For each of 6 crystals that contain tellurium the table gives band gap, bulk modulus, density and mean nearest-neighbour distance from r2SCAN calculations run in the unnamed plane-wave code.

| crystal | band gap (eV) | bulk modulus (GPa) | density (g/cm³) | mean nearest-neighbour distance (Å) |
|---|---|---|---|---|
| Th4As3PTe4 (I-42m) | 0.00 | 77.64 | 8.6 | 3.087 |
| CdTe (zinc blende) | 1.17 | 40.33 | 5.7 | 2.840 |
| ZnCu2GeTe4 (I-42m) | 0.00 | 53.98 | 5.9 | 2.580 |
| ThPTe (P4/nmm) | 0.00 | 79.67 | 8.1 | 3.046 |
| TlAgTe (Pnma) | 0.90 | 38.95 | 8.5 | 2.999 |
| Ga2Ag2TeSe3 (Fmm2) | 0.15 | 53.50 | 5.7 | 2.515 |

In this table, a larger band gap usually comes with a lower bulk modulus. The tendency fails for CdTe compared with TlAgTe. Its band gap is larger (1.17 eV against 0.90 eV), but its bulk modulus is higher (40.33 GPa against 38.95 GPa).

These results say nothing about whether every crystal listed can be made. Some have only been proposed on paper.